# Comparison of mean nearest-neighbour distance, density and formation energy across crystals of space group P-3m1

This table collects the mean nearest-neighbour distance, density and formation energy of 14 crystals of space group P-3m1. The values come from LDA calculations carried out in VASP. The mean atomic mass is not a computed result. It follows from the chemical formula.

| crystal | mean nearest-neighbour distance (Å) | mean atomic mass (u) | density (g/cm³) | formation energy (eV/atom) |
|---|---|---|---|---|
| ReW2O9 | 1.88 | 58 | 7.169 | -2.3009 |
| TiVCrN3 | 2.03 | 32 | 6.263 | -1.3958 |
| Sc5InN6 | 2.22 | 35 | 5.260 | -1.9210 |
| Hf2NbCN2 | 2.23 | 82 | 12.169 | -1.5907 |
| Co2RuSi6 | 2.28 | 43 | 5.479 | -0.5136 |
| Co2PdSi6 | 2.28 | 44 | 5.447 | -0.5140 |
| CaBe2As2 | 2.41 | 42 | 4.112 | -0.6691 |
| W2TeS3 | 2.45 | 99 | 8.693 | -0.7269 |
| In3Ni2 | 2.59 | 92 | 9.135 | -0.2409 |
| AuPd5Sn6 | 2.71 | 120 | 10.137 | -0.5224 |
| W2Mo | 2.71 | 155 | 16.666 | -0.0050 |
| CuAu5Sn6 | 2.73 | 147 | 11.461 | -0.1978 |
| Pb3SeS2 | 2.95 | 127 | 8.174 | -0.5851 |
| BaCa2As2 | 2.99 | 73 | 3.933 | -1.2095 |

Of all entries, BaCa2As2 has the largest mean nearest-neighbour distance, at 2.99 Å. ReW2O9 has the smallest, at 1.88 Å. Crystals with a higher mean atomic mass tend to have a larger mean nearest-neighbour distance as well. The trend does not hold for AuPd5Sn6 against BaCa2As2. Although AuPd5Sn6 has a higher mean atomic mass, 120 u compared with 73 u, its mean nearest-neighbour distance of 2.71 Å is smaller than the 2.99 Å of BaCa2As2.